We calculated the mean nearest-neighbour distance and surface energy for 17 films with (001) faces with PET-OMat-S in UPET, and the results are listed below.

| crystal | crystal structure | film | mean nearest-neighbour distance (Å) | surface energy (J/m²) |
|---|---|---|---|---|
| V2B3(001) | Cmcm | 10.4 Å | 1.9306 | 3.639 |
| NiSi(001) | Pnma | 13.8 Å | 2.2840 | 1.800 |
| FeCo(001) | P2/c | 3.4 Å | 2.2870 | 2.504 |
| FePtSi2(001) | P2_1 | 9.4 Å | 2.3078 | 1.351 |
| FeSe2(001) | Pa-3 | 11.4 Å | 2.3378 | 0.780 |
| CoGe(001) | P2_13 | 6.8 Å | 2.3617 | 1.264 |
| Ga3Fe(001) | P4_2/mnm | 13.2 Å | 2.4066 | 1.512 |
| Fe(001) | bcc | 4.2 Å | 2.4332 | 2.621 |
| PtSi(001) | Pnma | 6.0 Å | 2.4452 | 1.237 |
| LaNiSi2(001) | Cmcm | 4.1 Å | 2.4834 | 1.262 |
| Ni2Pd(001) | C2/c | 8.4 Å | 2.5230 | 1.645 |
| ZnPt(001) | P2_13 | 7.3 Å | 2.5542 | 1.137 |
| Cu2Pt(001) | I4/mmm | 9.8 Å | 2.5737 | 1.638 |
| Ru(001) | fcc | 13.2 Å | 2.6258 | 2.973 |
| WMo(001) | Imma | 18.0 Å | 2.7052 | 2.992 |
| PtBi2(001) | Pa-3 | 13.7 Å | 2.7840 | 0.388 |
| Zr2Hf3(001) | C2/m | 7.2 Å | 3.0273 | 1.692 |

The surface energy runs from 0.388 J/m² for PtBi2(001) up to 3.639 J/m² for V2B3(001). Knowing the surface energy of a crystal here does not tell you much about its mean nearest-neighbour distance. We can split the table into two groups: 5 crystals that contain platinum, with a mean surface energy of 1.150 J/m², and the rest, with a mean of 2.057 J/m².